Crystals that contain manganese: maximum atomic spin moments

Calculations with LDA (VWN) in FLEUR MaX-R8.1 gave the maximum atomic spin moments of 15 crystals that contain manganese. The table shows the results. Before these calculations, the structures were relaxed with a different method, PBEsol. The column for mean atomic mass does not come from the calculations. It is taken from the formula.

| crystal | structure | max. spin moment of an atom (μB) | mean atomic mass (u) |
|---|---|---|---|
| MnFeCoNi | Pmmm | 0.00 | 57 |
| CeMnAsO | P4/nmm | 1.68 | 71 |
| YMn2Al3 | P6/mmm | 2.35 | 47 |
| SrMnO3 | cubic perovskite | 2.46 | 38 |
| MnFe9PdPt | Pm | 2.62 | 72 |
| MnFeCo2Ni4 | P-4m2 | 2.64 | 58 |
| MnFeNiPt | R3m | 2.78 | 91 |
| Mn2GaPt | Pmmm | 2.87 | 94 |
| MnCoNi5Pt | Immm | 3.09 | 75 |
| MnFeNi5Pt | Immm | 3.12 | 75 |
| CaMgMn2Bi4 | Pmm2 | 3.43 | 126 |
| MnFe2Pd4Pt5 | Pmm2 | 3.72 | 131 |
| MnGaSe2I | P2/m | 3.86 | 82 |
| MnAgPtPb | P-43m | 3.90 | 141 |
| MnGaSe2Br | P2/m | 4.03 | 73 |

The maximum atomic spin moment ranges from 0.00 μB for MnFeCoNi to 4.03 μB for MnGaSe2Br. The maximum atomic spin moment and the mean atomic mass tend to rise together. A larger maximum atomic spin moment usually goes with a higher mean atomic mass. MnGaSe2Br and Mn2GaPt break the pattern. The maximum atomic spin moment is 4.03 μB for MnGaSe2Br and 2.87 μB for Mn2GaPt. The mean atomic mass is 73 u for MnGaSe2Br and 94 u for Mn2GaPt, so that of MnGaSe2Br is lower. MnFeNi5Pt and MnFeNiPt also break the trend. MnFeNi5Pt has the larger maximum atomic spin moment, 3.12 μB compared with 2.78 μB. But its mean atomic mass, 75 u, is lower than the 91 u of MnFeNiPt.